### Table of band gaps for crystals of space group P4/mmm

The table lists the band gaps of 8 crystals of space group P4/mmm, calculated with HSE06 in VASP. Structures relaxed previously with r2SCAN were used for these calculations. Mean atomic masses are given for reference and were obtained from the formulae, not from the calculations.

| crystal | band gap (eV) | mean atomic mass (u) |
|---|---|---|
| Ba3Zr2TiO9 | 3.27 | 52.4 |
| WTeO6 | 0.94 | 50.9 |
| Ca2HfTiO6 | 3.16 | 40.3 |
| LaLuAl2O6 | 4.68 | 46.4 |
| CsHgIBr2 | 0.00 | 124.0 |
| YSc2As3 | 0.00 | 67.3 |
| Mg5ZnO6 | 4.70 | 23.6 |
| TiTaPb2O6 | 0.00 | 73.9 |

Crystals with a higher mean atomic mass tend to have a smaller band gap, though not without exceptions. The tendency does not hold for Ba3Zr2TiO9 compared with WTeO6. With mean atomic mass values of 52.4 u and 50.9 u, their band gaps are 3.27 eV and 0.94 eV, so the band gap of Ba3Zr2TiO9 is larger.